The values in the table were obtained from SevenNet-l3i5 calculations in SevenNet and cover the mean nearest-neighbour distance, maximum zone-centre phonon frequency without LO shift and minimum optical phonon frequency of 11 crystals of three elements. The column for mean atomic mass was filled in from the formulas, not from the calculations.

```
crystal	structure	mean nearest-neighbour distance (Å)	max. phonon at Γ, no LO shift (cm⁻¹)	min. optical phonon at Γ (cm⁻¹)	mean atomic mass (u)
BaSiB12	P4/mmm	1.8976	1193.0	-250.5	21.08
LiCuO	Cmme	1.8422	704.6	-124.8	28.83
Mg4Zn3O7	R-3m	2.1403	602.2	67.3	28.95
K4BeP2	R-3m	2.7434	839.7	58.4	32.48
ZrTi6N7	C2/m	2.1080	604.3	141.6	34.03
Cu2SiS3	Cmc2_1	2.1830	522.7	66.6	41.89
KTa3O8	Pmmn	1.9477	973.5	46.9	59.16
Hf3Ru2N5	Immm	2.1706	537.2	-265.4	80.76
ZrHfSi2	P4/mmm	2.6929	373.2	80.9	81.47
GaCu6Pb	Pmm2	2.5651	228.3	52.5	82.27
Ge4Sn5Pb	R3m	2.6895	222.9	15.7	109.13
```

Across the table, the mean atomic mass was generally lower for crystals whose maximum zone-centre phonon frequency without LO shift was higher. Against this tendency, KTa3O8 had a higher maximum zone-centre phonon frequency without LO shift than Mg4Zn3O7 (973.5 cm⁻¹ against 602.2 cm⁻¹) but a mean atomic mass that was higher (59.16 u against 28.95 u). The maximum zone-centre phonon frequency without LO shift ranged from 222.9 cm⁻¹ for Ge4Sn5Pb to 1193.0 cm⁻¹ for BaSiB12, so these two crystals had the lowest and the highest maximum zone-centre phonon frequency without LO shift in the set.

A negative number in the phonon table denoted an imaginary frequency. We read each such case as a sign that the structure was unstable in this form.